Electron affinity and minimum direct gap of films that contain zinc

We calculated electron affinity and minimum direct gap for 10 films that contain zinc with r2SCAN, using the unnamed code. The table gives the results.

| crystal | crystal structure | film | electron affinity (eV) | minimum direct gap (eV) |
|---|---|---|---|---|
| ZnS(11-20) | wurtzite | 5.8 Å | 3.17 | 3.29 |
| MgZn4SeS4(11-20) | R3m | 3.9 Å | 3.03 | 3.17 |
| ZnBeTe2(110) | I-42d | 4.1 Å | 2.78 | 3.03 |
| Zn4HgTe2Se3(11-20) | R3m | 4.2 Å | 3.29 | 2.49 |
| Zn3Hg2Se5(100) | Imm2 | 4.1 Å | 3.75 | 2.09 |
| Mg2ZnO3(11-20) | P-3m1 | 7.5 Å | 3.05 | 1.74 |
| ZnHg2TeS2(100) | Imm2 | 6.4 Å | 4.24 | 1.51 |
| Y2ZnNiO6(11-20) | R-3 | 5.4 Å | 5.71 | 0.69 |
| ZnHg2Te3(010) | Imm2 | 20.0 Å | 4.48 | 0.67 |
| ZnCdO2(010) | Pmn2_1 | 6.1 Å | 5.47 | 0.17 |

The electron affinity and the minimum direct gap largely run against each other: a larger electron affinity usually comes with a smaller minimum direct gap. ZnS(11-20) departs from this. Its electron affinity is larger than that of ZnBeTe2(110) (3.17 eV against 2.78 eV), yet its minimum direct gap is larger (3.29 eV against 3.03 eV). The electron affinity is larger for Zn4HgTe2Se3(11-20) (3.29 eV) than for Mg2ZnO3(11-20) (3.05 eV), but the minimum direct gap is larger for Zn4HgTe2Se3(11-20) (2.49 eV) than for Mg2ZnO3(11-20) (1.74 eV), so this pair is another exception. For MgZn4SeS4(11-20) and Mg2ZnO3(11-20), the electron affinity is nearly equal (3.03 eV, 3.05 eV), whereas the minimum direct gap is clearly not (3.17 eV, 1.74 eV). The 3 crystals that contain oxygen have a mean minimum direct gap of 0.87 eV, the others one of 2.32 eV.